**Crystals of space group Pmmm that contain platinum: bulk modulus and net spin moment per atom**

We calculated bulk modulus and net spin moment per atom for 6 crystals of space group Pmmm that contain platinum. All values come from PBEsol calculations carried out in VASP.

| crystal | bulk modulus (GPa) | net moment per atom (μB) |
|---|---|---|
| Fe2PdPt | 212.07 | 1.610 |
| Fe2NiPt | 224.46 | 1.599 |
| FeNiPt2 | 239.70 | 1.019 |
| FeCo2Pt | 234.79 | 1.583 |
| TiAlCoPt | 201.31 | 0.189 |
| FeCoPt2 | 238.98 | 1.375 |

No clear connection between bulk modulus and net spin moment per atom can be seen among these crystals.